Here are 10 crystals of three elements with their minimum optical phonon frequency, mean nearest-neighbour distance and maximum zone-centre phonon frequency without LO shift, calculated with PET-OMat-S using UPET 0.3.1.

```
crystal,min. optical phonon at Γ (cm⁻¹),mean nearest-neighbour distance (Å),"max. phonon at Γ, no LO shift (cm⁻¹)"
CrMoS6 (Fm-3m),-182,2.26,457.4
Ta2AlCo (Pmmm),60,2.73,346.4
Re2MoO9 (Cmmm),27,1.89,764.5
VPd2Pb (Heusler),78,2.84,144.0
CrFe2Ni (P4mm),133,2.44,305.0
VMoSi2 (Cmmm),-132,2.49,404.4
KCu2Se2 (I4/mmm),58,2.67,185.0
Hg2SeS (R3m),24,2.63,225.5
HfTaSi2 (Pmmm),-72,2.66,370.4
AlGa7As8 (P-4m2),41,2.49,368.4
```

Of all the crystals here, VPd2Pb has the largest mean nearest-neighbour distance (2.84 Å) and Re2MoO9 the smallest (1.89 Å). Where the mean nearest-neighbour distance is larger, the maximum zone-centre phonon frequency without LO shift tends to be lower. HfTaSi2 and CrFe2Ni go the other way. The mean nearest-neighbour distance is 2.66 Å for HfTaSi2 and 2.44 Å for CrFe2Ni, so larger for HfTaSi2, but the maximum zone-centre phonon frequency without LO shift of HfTaSi2 is higher, 370.4 cm⁻¹ against 305.0 cm⁻¹. If a phonon frequency in the table is negative, read it as imaginary. That means the structure isn't stable in the form shown.